Values of mean nearest-neighbour distance and density for 16 crystals that contain zirconium are given below. They were computed with MACE 0.3.16 using MACE-MPA-0. The column for mean atomic mass is computed from the formula alone.

| crystal | mean nearest-neighbour distance (Å) | mean atomic mass (u) | density (g/cm³) |
|---|---|---|---|
| ZrSi2GeO8 (P2/m) | 1.8378 | 29 | 4.992 |
| ZrTi7N8 (P2/m) | 2.1196 | 34 | 5.638 |
| ZrNiSi2 (Pmn2_1) | 2.4410 | 52 | 5.990 |
| Zr2NbC3 (P-3m1) | 2.3092 | 52 | 6.867 |
| Zr3C2N (P-31m) | 2.3339 | 52 | 6.746 |
| Zr2Nb3CN4 (Immm) | 2.2381 | 53 | 7.556 |
| ZrHfNb2N4 (P3m1) | 2.2357 | 64 | 9.390 |
| Zr2HfAl3Ni3 (Amm2) | 2.5740 | 69 | 7.170 |
| ZrHf2S6 (P-3m1) | 2.6876 | 71 | 5.827 |
| ZrZn2Ga (P4/mmm) | 2.8487 | 73 | 7.192 |
| ZrSn2Pb3O9 (Cmmm) | 2.1886 | 73 | 8.441 |
| Zr2HfTa3N6 (Pmm2) | 2.2263 | 82 | 11.904 |
| Zr2Pt2Si3Ge (Pm) | 2.5513 | 91 | 9.130 |
| ZrCdSb2 (P3m1) | 2.8617 | 112 | 6.031 |
| Zr5HfAgAu2 (Fmm2) | 2.9697 | 126 | 9.918 |
| ZrHg3 (Cu3Au type) | 3.1505 | 173 | 13.011 |

Mean nearest-neighbour distance ranges from 1.8378 Å for ZrSi2GeO8 to 3.1505 Å for ZrHg3. A larger mean nearest-neighbour distance mostly goes with a higher mean atomic mass. One exception: mean nearest-neighbour distance is 2.4410 Å for ZrNiSi2 and 2.1886 Å for ZrSn2Pb3O9, while mean atomic mass is 52 u for ZrNiSi2 and 73 u for ZrSn2Pb3O9, so the mean atomic mass of ZrNiSi2 is lower despite its larger mean nearest-neighbour distance.